For this exercise we calculated the electron affinity, ionisation energy and minimum direct gap of 10 films that contain silicon with PBE, using VASP 6.6.1, and collected the results in the table. Keep in mind that the geometries come from an r2SCAN relaxation carried out beforehand.

```
crystal,crystal structure,film,electron affinity (eV),ionisation energy (eV),minimum direct gap (eV)
Si2Ge2Cl(0001),–,"13 Å, H-capped, Cl at the surface",5.3,5.864,0.64
LaTaSiGeO8(100),I-4m2,3.5 Å,4.7,6.652,1.96
SiGe(10-10),P6_3mc,"13.6 Å, H-capped",3.7,4.311,0.61
Si2Ge2H(0001),–,"13 Å, H-capped, H at the surface",3.6,4.347,0.79
SiSn(10-10),wurtzite,"11.0 Å, H-capped",3.6,4.463,0.84
Si5Ge(100),Imm2,"7.8 Å, H-capped",3.5,4.686,1.19
Si2Ge3Sn(100),I-4m2,"8.1 Å, H-capped",3.5,4.321,0.84
SiGe5(100),I-4m2,"8.0 Å, H-capped",3.2,4.421,1.18
Si3Ge2Sn(11-20),P3m1,"4.0 Å, H-capped",2.9,4.982,2.05
Y2Si2O7(010),P2_1/c,10.8 Å,2.2,6.372,4.19
```

Compare the minimum direct gap with the ionisation energy: where one is larger, the other is usually higher too. The tendency does not hold for SiGe5(100) and Si2Ge2Cl(0001). The minimum direct gap of SiGe5(100) is larger, 1.18 eV against 0.64 eV, but its ionisation energy, 4.421 eV, is lower than that of Si2Ge2Cl(0001), 5.864 eV. Of the crystals in the table, LaTaSiGeO8(100) has the highest ionisation energy, 6.652 eV, and SiGe(10-10) has the lowest, 4.311 eV.